## Calculated lattice parameter a, formation energy and density of crystals of space group P3m1

For 11 crystals of space group P3m1, we calculated the lattice parameter a, formation energy and density with PBE+D3(BJ), using GPAW. The results are collected in the table below. The mean atomic mass needs no calculation beyond the formula of each crystal.

| crystal | a (Å) | mean atomic mass (u) | formation energy (eV/atom) | density (g/cm³) |
|---|---|---|---|---|
| Ge3SeS5 | 3.44 | 50.80 | -0.3295 | 4.260 |
| ZrTi2Se2S4 | 3.49 | 52.57 | -1.3794 | 4.358 |
| ZnCd2SeS2 | 4.06 | 72.22 | -0.6576 | 4.975 |
| Sn4TeSe3S4 | 3.77 | 80.63 | -0.4054 | 5.468 |
| ZrTaTeS3 | 3.42 | 82.66 | -1.1188 | 6.477 |
| TaSnSe2S2 | 3.50 | 86.95 | -0.5546 | 6.722 |
| HfMoTeSe3 | 3.44 | 106.49 | -0.7157 | 7.848 |
| TiW3Se6S2 | 3.28 | 94.78 | -0.7473 | 8.112 |
| NbW2MoSe8 | 3.31 | 99.03 | -0.6583 | 8.196 |
| Ta2PtWSe8 | 3.40 | 114.38 | -0.5056 | 9.191 |
| Ta2W2Te3Se5 | 3.40 | 125.60 | -0.4702 | 9.506 |

The lattice parameter a is largest for ZnCd2SeS2 (4.06 Å) and smallest for TiW3Se6S2 (3.28 Å). As a rule, though not a strict one, the density decreases as the lattice parameter a increases.

One departure concerns Sn4TeSe3S4 and Ge3SeS5. With 3.77 Å, Sn4TeSe3S4 has a larger lattice parameter a than Ge3SeS5 with 3.44 Å, but its density is higher: 5.468 g/cm³ compared with 4.260 g/cm³. The 4 crystals that contain tungsten have a mean lattice parameter a of 3.35 Å, compared with 3.59 Å for the rest. For ZrTi2Se2S4 and TaSnSe2S2 the lattice parameter a is nearly the same, 3.49 Å and 3.50 Å, whereas the density differs clearly: 4.358 g/cm³ for ZrTi2Se2S4 and 6.722 g/cm³ for TaSnSe2S2.